**Results for films with (10-10) faces: work function and density of states near the Fermi level**

We report the work function and density of states near the Fermi level of 7 films with (10-10) faces. All values were computed with PBE in GPAW 26.7.0. We used structures relaxed previously with PBEsol.

| crystal | crystal structure | film | work function (eV) | DOS within 0.2 eV of the Fermi level (states/eV per atom) |
|---|---|---|---|---|
| Hf(10-10) | – | 11 Å, Hf at the surface | 3.910 | 1.3 |
| LiC6(10-10) | P6/mmm | 11.2 Å | 5.487 | 0.3 |
| CdAuSn2(10-10) | P-3m1 | 15.6 Å | 4.081 | 0.4 |
| LiCdCu2(10-10) | P6_3/mmc | 7.3 Å | 4.068 | 0.4 |
| Ru(10-10) | hcp | 9.3 Å | 4.766 | 1.2 |
| AlCu(10-10) | R-3m | 4.0 Å | 4.377 | 0.5 |
| Zr(10-10) | hcp | 13.8 Å | 3.774 | 1.3 |

In most cases, the crystals with a higher density of states near the Fermi level have a smaller work function. Compare Ru(10-10) with LiCdCu2(10-10). The density of states near the Fermi level is higher for Ru(10-10) (1.2 states/eV per atom against 0.4 states/eV per atom). The work function is larger for Ru(10-10) (4.766 eV against 4.068 eV).